We calculate the maximum zone-centre phonon frequency without LO shift, volume per atom, minimum optical phonon frequency and density of 9 crystals of four elements with SevenNet-l3i5, using SevenNet 0.13.0, and collect the results below.

| crystal | max. phonon at Γ, no LO shift (cm⁻¹) | volume per atom (Å³) | min. optical phonon at Γ (cm⁻¹) | density (g/cm³) |
|---|---|---|---|---|
| CaHfAl2O6 (I-42m) | 763.0 | 9.910 | -232.10 | 6.18 |
| ZnCuSn2O6 (R3) | 555.5 | 11.817 | 98.52 | 6.50 |
| LuScAl2O6 (P-6m2) | 800.7 | 12.034 | -170.42 | 5.10 |
| LiLaSn2O6 (I-42m) | 733.8 | 13.074 | -203.26 | 6.09 |
| NbMnInCo (F-43m) | 219.7 | 14.759 | 129.09 | 9.05 |
| Zr2HfPb3O9 (Cmmm) | 756.5 | 14.759 | -124.14 | 8.45 |
| InBSeF4 (F-43m) | 984.3 | 15.089 | -81.57 | 4.41 |
| NiCuAgSn (Pmn2_1) | 209.2 | 15.623 | 58.18 | 9.27 |
| Ba2YNbO6 (P4/mmm) | 753.5 | 15.837 | -303.79 | 5.79 |

At 9.27 g/cm³, the density of NiCuAgSn is the highest in the set. InBSeF4 has the lowest, 4.41 g/cm³. A higher maximum zone-centre phonon frequency without LO shift usually goes with a lower density in this set. One exception is CaHfAl2O6 compared with Ba2YNbO6. Its maximum zone-centre phonon frequency without LO shift is higher (763.0 cm⁻¹ against 753.5 cm⁻¹), while its density is higher (6.18 g/cm³ against 5.79 g/cm³). CaHfAl2O6 and Zr2HfPb3O9 have nearly the same maximum zone-centre phonon frequency without LO shift, 763.0 cm⁻¹ and 756.5 cm⁻¹, but clearly different densities, 6.18 g/cm³ and 8.45 g/cm³.

The table lists imaginary phonon frequencies as negative values. Any such value shows that the structure is unstable in the form given here.